Crystals of space group I-4m2: bulk modulus, band gap and maximum zone-centre phonon frequency without LO shift

Listed below are 15 crystals of space group I-4m2 together with their bulk modulus, band gap and maximum zone-centre phonon frequency without LO shift. All values were obtained from PBE calculations performed in VASP 6.6.1.

```
crystal,bulk modulus (GPa),band gap (eV),"max. phonon at Γ, no LO shift (cm⁻¹)"
YTaSi2O8,200,3.34,1024.0
TaSi2BiO8,186,1.73,1019.6
Be4CdSe5,68,2.27,565.0
Li2LuInO4,92,2.54,521.9
AlGa2As2N,81,0.00,443.8
AlGa2P3,78,1.68,434.7
Si2Sn,65,0.29,426.9
AlIn2As2N,71,0.00,405.8
AlIn2SbP2,56,0.26,363.2
GaIn2P3,64,0.62,331.2
PdPtSi,184,0.00,313.3
Mg2HgTe2Se,37,0.72,267.1
GaIn2As3,52,0.00,231.3
GaIn2Sb3,39,0.00,191.7
Cd3Hg2Te4Se,36,0.00,157.1
```

Within the table, the maximum zone-centre phonon frequency without LO shift is highest for YTaSi2O8, at 1024.0 cm⁻¹, and lowest for Cd3Hg2Te4Se, at 157.1 cm⁻¹. Across the table, the maximum zone-centre phonon frequency without LO shift mostly rises with the bulk modulus, though not in every case. One case that departs from this is PdPtSi, whose bulk modulus of 184 GPa exceeds the 68 GPa of Be4CdSe5, while its maximum zone-centre phonon frequency without LO shift of 313.3 cm⁻¹ is lower than the 565.0 cm⁻¹ of Be4CdSe5. For GaIn2P3 331.2 cm⁻¹, GaIn2As3 231.3 cm⁻¹, GaIn2Sb3 191.7 cm⁻¹, where one element descends its group, every step brings a decrease in the maximum zone-centre phonon frequency without LO shift.